The table below holds calculated values of elastic constant C12, maximum zone-centre phonon frequency without LO shift and volume per atom for 8 crystals of space group I4/m. All of them come from PET-OMat-S runs in UPET.

| crystal | C12 (GPa) | max. phonon at Γ, no LO shift (cm⁻¹) | volume per atom (Å³) |
|---|---|---|---|
| In2Te5 | −3.93 | 178.72 | 36.89 |
| Ba2CuTeSe6 | 69.07 | 202.22 | 29.35 |
| Co4NiSi10 | 123.07 | 385.72 | 12.83 |
| Sr2CoIrO6 | 61.09 | 683.18 | 12.63 |
| Fe4Ni | 82.95 | 285.57 | 11.57 |
| Nb5CN4 | 216.54 | 692.87 | 11.17 |
| HfTi4N5 | 154.87 | 597.68 | 10.10 |
| HfV4N5 | 133.03 | 687.62 | 9.56 |

Of all entries, Nb5CN4 reaches the highest maximum zone-centre phonon frequency without LO shift (692.87 cm⁻¹), while In2Te5 stays at the lowest (178.72 cm⁻¹). The table shows a tendency for the volume per atom to decrease as the maximum zone-centre phonon frequency without LO shift increases. Compare Co4NiSi10 with Fe4Ni: Co4NiSi10 has the higher maximum zone-centre phonon frequency without LO shift (385.72 cm⁻¹ versus 285.57 cm⁻¹) but the larger volume per atom (12.83 Å³ versus 11.57 Å³). We split the table: the 3 crystals that contain nitrogen average 659.39 cm⁻¹ in maximum zone-centre phonon frequency without LO shift, the others 347.08 cm⁻¹.